For 8 crystals of space group Pm, the longitudinal speed of sound and mean nearest-neighbour distance were computed at the MACE-MPA-0 level with MACE. The table gives the results.

```
crystal       longitudinal speed of sound (km/s)  mean nearest-neighbour distance (Å)
Cs3RbPb4Br12                                 2.0                                3.149
NiAg11Sn3Sb                                  3.1                                2.891
Cd3Ni2Pt2Sn3                                 3.5                                2.672
Ga2In2Sb3As                                  3.7                                2.675
GaIn3SbAs2P                                  4.0                                2.572
NiPt2IrSi4                                   5.1                                2.384
Ni2Ru2Si3Ge                                  6.1                                2.386
VNi3Si4                                      6.3                                2.339
```

The table shows a tendency for the mean nearest-neighbour distance to drop as the longitudinal speed of sound rises. Compare Ga2In2Sb3As and Cd3Ni2Pt2Sn3: the longitudinal speed of sound is 3.7 km/s for Ga2In2Sb3As and 3.5 km/s for Cd3Ni2Pt2Sn3, while the mean nearest-neighbour distance is 2.675 Å and 2.672 Å. Against the tendency, the mean nearest-neighbour distance of Ga2In2Sb3As is larger. The mean longitudinal speed of sound is 5.8 km/s for the 3 crystals that contain silicon and 3.3 km/s for the remaining ones.